Listed below are 15 crystals that contain phosphorus with their band gaps, as computed with HSE06@PBE in GPAW. The crystal structures were relaxed beforehand with PBEsol, a different method from the one used for these values. The mean atomic mass is determined by the formula and requires no calculation.

| crystal | structure | band gap (eV) | mean atomic mass (u) |
|---|---|---|---|
| Al2GaP2N | Imm2 | 1.6 | 33 |
| Al2B2PN3 | Pm | 2.2 | 19 |
| SiP2O7 | P6_3/m | 8.1 | 20 |
| AlIn4As2P3 | Cm | 1.3 | 73 |
| Al4In8SbAsP10 | Cm | 1.4 | 64 |
| ZnAlPS | R3m | 3.0 | 39 |
| Al3In2Sb2P3 | Cm | 1.6 | 65 |
| AlGa2InP4 | C2 | 2.3 | 51 |
| NaLaZn4P4 | P2/m | 1.0 | 55 |
| AlGa3P4 | P-43m | 2.3 | 45 |
| AlIn3P4 | P-4m2 | 1.9 | 62 |
| NaPF4 | Cmcm | 5.2 | 22 |
| Na2PS3 | C2/m | 3.9 | 29 |
| Al3Ga3InP7 | Cm | 2.2 | 44 |
| Al3GaIn4As4P4 | P1 | 1.7 | 65 |

In general, the band gap is smaller where the mean atomic mass is higher. AlGa2InP4 and Al2GaP2N are one exception. AlGa2InP4 has the higher mean atomic mass of the two, 51 u compared with 33 u, while its band gap, 2.3 eV, is larger than that of Al2GaP2N, 1.6 eV.